We report here the gap between filled and empty levels, outward shift of the neighbours, defect formation energy and maximum shift of a host atom of 9 oxygen vacancies, each calculated with LDA in CP2K 2026.2.

| crystal | crystal structure | defect | gap between filled and empty levels (eV) | mean outward shift of neighbours (Å) | defect formation energy (eV) | max. shift of a host atom (Å) |
|---|---|---|---|---|---|---|
| CaCdO2 | P4/mmm | O vacancy (next to 4 Ca and 2 Cd), cell of 31 atoms | 0.5 | 0.0 | 4.9 | 0.12 |
| ZrO2 | P2_1/c | O vacancy (3-fold site), cell of 23 atoms | 0.4 | 0.0 | 1.0 | 0.09 |
| MgSn3O4 | I4mm | O vacancy, cell of 31 atoms | 0.4 | 0.0 | 4.5 | 0.14 |
| GeO2 | P4_2/mnm | O vacancy, cell of 23 atoms | 1.6 | −0.1 | 2.2 | 0.11 |
| ZrSn3O8 | Immm | O vacancy (site 1 of 3), cell of 23 atoms | 0.6 | −0.1 | 4.8 | 0.17 |
| GeSnO4 | Pnc2 | O vacancy (next to 1 Ge and 2 Sn), cell of 23 atoms | 1.6 | −0.1 | 4.2 | 0.39 |
| SnO | – | O vacancy, sheet, cell of 35 atoms | 1.3 | −0.1 | 4.2 | 0.36 |
| TiO2 | Fd-3m | O vacancy, cell of 23 atoms | 0.5 | −0.1 | 6.5 | 0.16 |
| Ag2O | P4_2/nnm | O vacancy, +1.5% biaxial strain in the (001) plane, cell of 23 atoms | 0.7 | −0.4 | 0.4 | 0.36 |

There is a clear tendency for the maximum shift of a host atom to be smaller in crystals whose outward shift of the neighbours is larger. Exceptions do occur. The O vacancy in MgSn3O4 has a larger outward shift of the neighbours than the O vacancy in GeO2 (0.0 Å against −0.1 Å), yet its maximum shift of a host atom is larger (0.14 Å against 0.11 Å). At 0.39 Å, the maximum shift of a host atom of the O vacancy in GeSnO4 is the largest in the table. That of the O vacancy in ZrO2, 0.09 Å, is the smallest.